# Films that contain germanium: calculated density of states near the Fermi level and work function

Listed are 11 films that contain germanium with their density of states near the Fermi level and work function, as calculated by PBE in CP2K. The geometries were taken from an earlier relaxation with PBEsol.

```
crystal,crystal structure,film,DOS within 0.2 eV of the Fermi level (states/eV per atom),work function (eV)
LaTiGe2(001),Cmcm,4.1 Å,1.3,3.09
IrRuGe2(010),Pmn2_1,5.9 Å,1.2,4.96
CoNiSiGe(010),Pmn2_1,5.3 Å,1.1,4.81
TiGeSb(100),P4/nmm,7.4 Å,0.7,4.27
RhGe(001),Pnma,9.7 Å,0.5,4.45
ZrHfSiGe(100),Pmn2_1,7.6 Å,0.5,3.53
NiRuGe2(001),P2_1/m,18.9 Å,0.4,4.50
MoGeC2(11-20),P3m1,6.4 Å,0.3,4.67
YCu2Ge2(100),I4/mmm,4.0 Å,0.3,4.17
PtGe4(101),P4/nbm,7.6 Å,0.3,4.13
Si2GeC(11-20),P3m1,3.4 Å,0.1,4.58
```

A clear connection between the work function and the density of states near the Fermi level is not apparent in these data. The density of states near the Fermi level is highest for LaTiGe2(001), with 1.3 states/eV per atom, and lowest for Si2GeC(11-20), with 0.1 states/eV per atom.